**Calculated effective electron mass and band gap of crystals of three elements**

The table lists the effective electron mass and band gap of 7 crystals of three elements, calculated with r2SCAN in VASP 6.6.1.

| crystal | structure | electron mass (mₑ) | band gap (eV) |
|---|---|---|---|
| Ga5Sb3P2 | Imm2 | 0.064 | 0.5 |
| Ga3InAs4 | Amm2 | 0.033 | 0.4 |
| RbLiH2 | P4/mmm | 0.598 | 2.4 |
| Ga4SbAs3 | Pmm2 | 0.037 | 0.5 |
| RbKS3 | Cmc2_1 | 0.633 | 1.7 |
| B4AsP3 | P-43m | 0.308 | 1.4 |
| TaNbSe5 | Pmm2 | 0.933 | 0.8 |

The effective electron mass tends to be larger where the band gap is larger. RbLiH2 and TaNbSe5 go against this. RbLiH2 has the larger band gap (2.4 eV against 0.8 eV), yet its effective electron mass is smaller: 0.598 mₑ against 0.933 mₑ.

For the 3 crystals that contain gallium, the band gap averages 0.5 eV. For the remaining crystals it averages 1.6 eV. Band gap: maximum 2.4 eV (RbLiH2), minimum 0.4 eV (Ga3InAs4).